The values in the table come from r2SCAN calculations in the unnamed plane-wave code and give the defect formation energy and gap between filled and empty levels of 11 point defects in crystals that contain gallium.

| crystal | crystal structure | defect | defect formation energy (eV) | gap between filled and empty levels (eV) |
|---|---|---|---|---|
| Sc2GaInN4 | P3m1 | Sc interstitial, cell of 33 atoms | 2.728 | 0.000 |
| GaAlN2 | P3m1 | N vacancy (site 6 of 6), cell of 47 atoms | 4.391 | 0.000 |
| GaCuO2 | R-3m | Cu vacancy, cell of 27 atoms | 1.201 | 0.000 |
| Ga2O3 | R-3c | Li interstitial, cell of 41 atoms | 1.222 | 0.000 |
| ScGa3C3 | P6_3/mmc | Ga-on-Sc antisite, cell of 56 atoms | 4.701 | 0.164 |
| Ga3In4AsP6 | Cm | P-on-In antisite (site 3 of 4), cell of 28 atoms | 2.617 | 0.211 |
| GaInAs2 | Amm2 | Ga-on-In antisite (site 3 of 3), cell of 32 atoms | -0.086 | 0.293 |
| Ga2In4As3P3 | Cm | Ga-on-In antisite (site 4 of 4), cell of 36 atoms | -0.243 | 0.644 |
| Al2Ga3Sb4As | Imm2 | Ga-on-Al antisite (next to 2 As and 2 Sb), cell of 50 atoms | 0.209 | 0.653 |
| Al5GaP6 | Cm | O interstitial, cell of 49 atoms | -1.850 | 1.969 |
| Sc2GaInO6 | R3 | In-on-Ga antisite, cell of 40 atoms | 0.821 | 3.949 |

- The defect formation energy is highest for the Ga-on-Sc antisite in ScGa3C3, at 4.701 eV, and lowest for the O interstitial in Al5GaP6, at -1.850 eV.
- In most cases, a crystal with a larger gap between filled and empty levels has a lower defect formation energy.
- Compared with the Ga-on-In antisite in Ga2In4As3P3, the In-on-Ga antisite in Sc2GaInO6 has a larger gap between filled and empty levels, 3.949 eV against 0.644 eV, but a defect formation energy that is higher, 0.821 eV against -0.243 eV.
- Of the crystals in the table, 3 contain scandium. Their mean defect formation energy is 2.750 eV, that of the others 0.933 eV.

The defects are neutral, and their energies refer to atoms exchanged with the pure elements.